**Germanium interstitials in crystals that contain germanium: defect formation energy and maximum shift of a host atom**

Listed below are the defect formation energy and maximum shift of a host atom of 11 germanium interstitials in crystals that contain germanium, as calculated in UPET 0.3.1 with PET-MAD-S 1.6.

```
crystal     crystal structure                             defect  defect formation energy (eV)  max. shift of a host atom (Å)
Si5GeC4                    Cm  Ge interstitial, cell of 31 atoms                           7.0                           2.08
Mo2SiGe3               Pmc2_1  Ge interstitial, cell of 25 atoms                           5.2                           1.90
SiGe3                     R3m  Ge interstitial, cell of 29 atoms                           4.1                           0.21
Ge                    diamond  Ge interstitial, cell of 33 atoms                           3.9                           0.15
SiGe                       Pm  Ge interstitial, cell of 33 atoms                           3.7                           0.16
SiGe7                      Cm  Ge interstitial, cell of 33 atoms                           3.4                           0.15
Si3Ge                    Imm2  Ge interstitial, cell of 33 atoms                           3.4                           0.14
Si4Ge3SnC2                 Cm  Ge interstitial, cell of 31 atoms                           2.7                           1.40
Si7Ge                      R3  Ge interstitial, cell of 33 atoms                           1.7                           1.08
SiGe2SnO8                  C2  Ge interstitial, cell of 25 atoms                           1.4                           1.83
Zr5TaGe4                 P4/m  Ge interstitial, cell of 31 atoms                           0.4                           0.52
```

Of the crystals in the table, the Ge interstitial in Si5GeC4 has the largest maximum shift of a host atom (2.08 Å) and the Ge interstitial in Si3Ge the smallest (0.14 Å). No clear connection between the maximum shift of a host atom and the defect formation energy can be discerned in these data. Only neutral defects are treated, with energies defined relative to the pure elements as the source and sink of atoms.